UPET calculations with PET-OMat-S gave the volume per atom, shear modulus and longitudinal speed of sound of the 8 crystals of space group C2/m that contain germanium in the table.

| crystal | volume per atom (Å³) | shear modulus (GPa) | longitudinal speed of sound (km/s) |
|---|---|---|---|
| W3MoSi6Ge2 | 14.1 | 148.73 | 6.492 |
| WMoSi2Ge2 | 14.5 | 139.03 | 6.288 |
| Al8Ge3C3 | 16.3 | 31.27 | 6.130 |
| Ge3C | 17.3 | 62.06 | 5.626 |
| Pt4SiGe | 16.4 | 54.77 | 4.182 |
| Pt6SiGe3 | 16.2 | 54.29 | 4.101 |
| Ge6Te2Se3S | 24.1 | 24.78 | 3.334 |
| GeSn4PbTe6 | 32.4 | 21.32 | 3.162 |

The volume per atom is largest for GeSn4PbTe6 (32.4 Å³) and smallest for W3MoSi6Ge2 (14.1 Å³). Sorting by longitudinal speed of sound roughly reverses the order by volume per atom, with smaller volumes per atom mostly among crystals of higher longitudinal speed of sound. An exception: Ge3C has a higher longitudinal speed of sound than Pt6SiGe3 (5.626 km/s against 4.101 km/s), yet its volume per atom is larger (17.3 Å³ against 16.2 Å³). Crystals that contain silicon (4 in the table) average 15.3 Å³ in volume per atom, while the others average 22.5 Å³.